### Point defects in crystals that contain gallium: outward shift of the neighbours, defect formation energy and maximum shift of a host atom

Here are outward shift of the neighbours, defect formation energy and maximum shift of a host atom for 14 point defects in crystals that contain gallium. The calculations used PET-OMat-S and were carried out in UPET 0.3.1.

| crystal | crystal structure | defect | mean outward shift of neighbours (Å) | defect formation energy (eV) | max. shift of a host atom (Å) |
|---|---|---|---|---|---|
| GaIn4As5 | R3m | In vacancy (site 2 of 4), cell of 29 atoms | -0.284 | 2.96 | 0.4 |
| Al3Ga3As4P2 | P3m1 | P vacancy (next to 1 Al and 3 Ga), cell of 35 atoms | -0.175 | 3.27 | 0.4 |
| Ga3In2As3P2 | Cm | Ga vacancy (next to 2 As and 2 P), cell of 29 atoms | -0.166 | 3.52 | 0.2 |
| Al7GaSb4As4 | Cm | As vacancy (site 2 of 4), cell of 31 atoms | -0.126 | 3.14 | 0.7 |
| GaHg2PtPb2 | R-3m | Pt-on-Ga antisite, cell of 24 atoms | -0.077 | -0.24 | 0.1 |
| Al2GaN3 | P3m1 | N vacancy (site 3 of 6), cell of 47 atoms | -0.014 | 3.04 | 0.1 |
| AlGaNi2 | Heusler | Ga vacancy, cell of 31 atoms | -0.012 | 1.84 | 0.0 |
| ScGaN2 | P3m1 | N vacancy (next to 3 Ga and 1 Sc), cell of 35 atoms | -0.001 | 2.47 | 0.1 |
| AlGa2InAs4 | Pm | Ga-on-Al antisite, cell of 32 atoms | 0.011 | 0.31 | 0.0 |
| GaInAs2 | R3m | As-on-Ga antisite, cell of 28 atoms | 0.112 | 1.51 | 0.2 |
| AlGaIn2As4 | R3m | In-on-As antisite (next to 4 In), cell of 32 atoms | 0.128 | 1.84 | 0.2 |
| Al2GaInN4 | Pm | In-on-Ga antisite, cell of 32 atoms | 0.154 | 1.61 | 0.2 |
| Al2GaInO6 | R3 | Ga vacancy, cell of 39 atoms | 0.184 | 8.54 | 0.3 |
| Ga2InN3 | I-4m2 | Ga vacancy, cell of 29 atoms | 0.294 | 7.04 | 0.3 |

The outward shift of the neighbours does not follow the maximum shift of a host atom in any clear way here. For the 4 crystals that contain nitrogen, the outward shift of the neighbours averages 0.108 Å. For all others it averages -0.040 Å. The outward shift of the neighbours ranges from -0.284 Å for the In vacancy in GaIn4As5 to 0.294 Å for the Ga vacancy in Ga2InN3.

Defect energies use the pure elements as the reference for exchanged atoms. Every defect is neutral.